### Computed volume per atom and minimum optical phonon frequency for crystals that contain sulfur

Calculations with CHGNet 0.3.0, run in the chgnet package, provide the volume per atom and minimum optical phonon frequency of the 14 crystals that contain sulfur below.

```
crystal              volume per atom (Å³)  min. optical phonon at Γ (cm⁻¹)
In2S3 (Imm2)                        28.36                               25
CdS (P6_3mc)                        26.20                               23
Ge2TeS (Pm)                         25.44                              −86
Ge2TeS (P4/mmm)                     23.98                             −238
MgS (P6_3mc)                        23.07                               41
TiS2 (rutile)                       19.45                             −156
BaSnSO2 (P4/mmm)                    18.57                             −167
Cr4AlCuS8 (F-43m)                   17.61                               97
ZnS (NiAs type)                     16.78                             −101
ZrSO (half-Heusler)                 16.13                             −299
LiNbS2 (P6_3/mmc)                   15.87                               40
Co2CuS4 (spinel)                    15.28                               94
FeCuSO (P3m1)                       15.20                               43
NiS (NiAs type)                     13.29                             −151
```

The volume per atom and the minimum optical phonon frequency show no clear relation in this table. The volume per atom hardly differs between ZrSO and LiNbS2, at 16.13 Å³ and 15.87 Å³, while the minimum optical phonon frequency differs clearly, at −299 cm⁻¹ and 40 cm⁻¹. A negative value in the phonon table marks an imaginary frequency, and an imaginary frequency shows that the structure is not stable in this form. Whether all of these crystals can be made does not follow from such calculations. Some exist only on paper.